### The Drude plasma energy and volume per atom of crystals of space group P-6m2

The table lists 6 crystals of space group P-6m2 with their Drude plasma energy and volume per atom. All values were calculated with PBEsol in VASP.

| crystal | Drude plasma energy (eV) | volume per atom (Å³) |
|---|---|---|
| CoNi2Pd | 6.1 | 11.641 |
| InAg2Sb | 6.5 | 22.363 |
| FeCo2Pd | 5.3 | 11.824 |
| Co2NiRu | 5.6 | 11.241 |
| VWN2 | 5.4 | 9.275 |
| CoRu | 6.2 | 12.042 |

As a tendency, the Drude plasma energy is higher in crystals whose volume per atom is larger. FeCo2Pd and Co2NiRu break the tendency. With 11.824 Å³, FeCo2Pd has a larger volume per atom than Co2NiRu, which has 11.241 Å³. Yet the Drude plasma energy of FeCo2Pd, 5.3 eV, is lower than that of Co2NiRu, 5.6 eV.